The table lists density of states near the Fermi level and mean nearest-neighbour distance for 20 crystals of space group P2_13, calculated with PBEsol in VASP.

```
crystal  DOS within 0.2 eV of the Fermi level (states/eV per atom)  mean nearest-neighbour distance (Å)
MoSn                                                         0.948                                2.669
MnGe                                                         0.658                                2.387
GaAu                                                         0.309                                2.646
PtSi                                                         0.217                                2.446
TcSi                                                         0.715                                2.380
TiGe                                                         0.974                                2.609
CuGe                                                         0.350                                2.588
ReGe                                                         0.711                                2.452
ReSi                                                         0.647                                2.398
MnSn                                                         0.561                                2.621
MoSi                                                         0.667                                2.427
FeSn                                                         1.114                                2.582
FeGe                                                         0.846                                2.345
HfSn                                                         0.842                                2.906
LiPt                                                         0.602                                2.397
PdGe                                                         0.323                                2.628
AlAg                                                         0.247                                2.643
MnSi                                                         0.678                                2.260
ZnPt                                                         0.403                                2.550
AlPd                                                         0.266                                2.548
```

In this table, density of states near the Fermi level and mean nearest-neighbour distance show no clear relation to each other. The mean nearest-neighbour distance ranges from 2.260 Å for MnSi to 2.906 Å for HfSn. The mean nearest-neighbour distance rises steadily along MnSi 2.260 Å, MnGe 2.387 Å, MnSn 2.621 Å, a series in which one element moves down its group of the periodic table.